Using UPET with PET-OMat-S, we computed mean nearest-neighbour distance and Young's modulus for 8 crystals that contain mercury. The values follow.

| crystal | structure | mean nearest-neighbour distance (Å) | Young's modulus (GPa) |
|---|---|---|---|
| RbHgBr3 | cubic perovskite | 3.06 | 20.6 |
| Cd4HgTe5 | I-4 | 2.87 | 33.9 |
| ZnHg2Te3 | C2 | 2.71 | 25.1 |
| CdHg5Se6 | Pm | 2.71 | 39.0 |
| Zn4Hg5Te6S3 | P1 | 2.59 | 44.0 |
| Ag2HgSnSe2S2 | C2 | 2.55 | 38.6 |
| Mg3HgSe2S2 | Pmm2 | 2.53 | 45.6 |
| CdNi4HgO8 | I-4m2 | 1.99 | 106.1 |

A higher Young's modulus mostly goes with a smaller mean nearest-neighbour distance. This does not hold for Cd4HgTe5 and ZnHg2Te3. Although Cd4HgTe5 has the higher Young's modulus (33.9 GPa against 25.1 GPa), its mean nearest-neighbour distance of 2.87 Å is larger than the 2.71 Å of ZnHg2Te3. RbHgBr3 shows the largest mean nearest-neighbour distance here (3.06 Å), while CdNi4HgO8 shows the smallest (1.99 Å).